Crystals that contain lead and their transverse speed of sound and elastic constant C12

This table collects calculated transverse speed of sound and elastic constant C12 for 9 crystals that contain lead, obtained with MACE-MPA-0 as implemented in MACE 0.3.16. Unlike the other columns, the mean atomic mass follows from the formula alone and was not calculated.

```
crystal	structure	transverse speed of sound (km/s)	C12 (GPa)	mean atomic mass (u)
Al8InPb3	P-3m1	0.993	40.58	79.4
BaPb5	P6/mmm	1.088	38.71	195.6
CaPb3	Cu3Au type	1.283	28.33	165.4
CdPb2S3	P-3m1	1.696	45.95	103.8
InPbO2	P4/mmm	1.855	54.91	88.5
HfNbPb2O6	P4/mmm	2.464	153.74	78.2
TiRuPb2O6	P4/mmm	2.780	131.07	65.9
CaNb2PbO6	P4/mmm	2.789	115.26	52.9
Ba2Hf3PbO9	P4/mmm	3.248	97.19	77.4
```

In general, a higher elastic constant C12 goes with a lower mean atomic mass in this table, though not in every case. For HfNbPb2O6 and CaNb2PbO6, the tendency is reversed. Although HfNbPb2O6 has the higher elastic constant C12 (153.74 GPa against 115.26 GPa), its mean atomic mass of 78.2 u is higher than that of CaNb2PbO6, 52.9 u. Of all entries, HfNbPb2O6 has the highest elastic constant C12 (153.74 GPa) and CaPb3 the lowest (28.33 GPa). A mean elastic constant C12 of 110.43 GPa holds for the 5 crystals that contain oxygen, against 38.39 GPa for all others.